This table collects calculated maximum zone-centre phonon frequency without LO shift and volume per atom for 11 crystals that contain cadmium, obtained with AM05 in VASP. The mean atomic mass is fixed by the formula of each crystal.

<table>
<tr><th>crystal</th><th>structure</th><th>max. phonon at Γ, no LO shift (cm⁻¹)</th><th>volume per atom (Å³)</th><th>mean atomic mass (u)</th></tr>
<tr><td>CdPbTeSe</td><td>R3m</td><td>128.5</td><td>27.9</td><td>132</td></tr>
<tr><td>Cd2C</td><td>antifluorite</td><td>164.0</td><td>16.2</td><td>79</td></tr>
<tr><td>CdHgSeS</td><td>P3m1</td><td>244.8</td><td>27.1</td><td>106</td></tr>
<tr><td>CdSe</td><td>wurtzite</td><td>181.1</td><td>28.6</td><td>96</td></tr>
<tr><td>CdTe</td><td>zinc blende</td><td>137.7</td><td>34.7</td><td>120</td></tr>
<tr><td>CdS</td><td>wurtzite</td><td>292.0</td><td>25.1</td><td>72</td></tr>
<tr><td>KCdSb</td><td>P4/nmm</td><td>142.3</td><td>31.7</td><td>91</td></tr>
<tr><td>CdCu</td><td>CsCl type</td><td>170.7</td><td>15.5</td><td>88</td></tr>
<tr><td>Cd2PbSe2S</td><td>P-3m1</td><td>208.2</td><td>23.5</td><td>104</td></tr>
<tr><td>CdTe</td><td>wurtzite</td><td>140.9</td><td>34.7</td><td>120</td></tr>
<tr><td>CdS</td><td>rock salt</td><td>135.2</td><td>19.9</td><td>72</td></tr>
</table>

Crystals with a larger volume per atom tend to have a higher mean atomic mass. Compared with CdHgSeS, KCdSb goes against the tendency. Its volume per atom is larger (31.7 Å³ against 27.1 Å³), but its mean atomic mass is lower (91 u against 106 u). The tendency likewise fails for CdS (wurtzite) and CdCu. With 25.1 Å³, CdS (wurtzite) exceeds CdCu (15.5 Å³) in volume per atom, yet the mean atomic mass of CdS (wurtzite) (72 u) is lower than that of CdCu (88 u). The series CdS (wurtzite) 25.1 Å³, CdSe 28.6 Å³, CdTe (wurtzite) 34.7 Å³ shows a volume per atom that rises with every step down the group. Crystals that contain tellurium, 3 in number, have a mean volume per atom of 32.4 Å³, while the rest average 23.4 Å³. Whether all of these crystals can be made is not shown by the calculations. Some exist only on paper.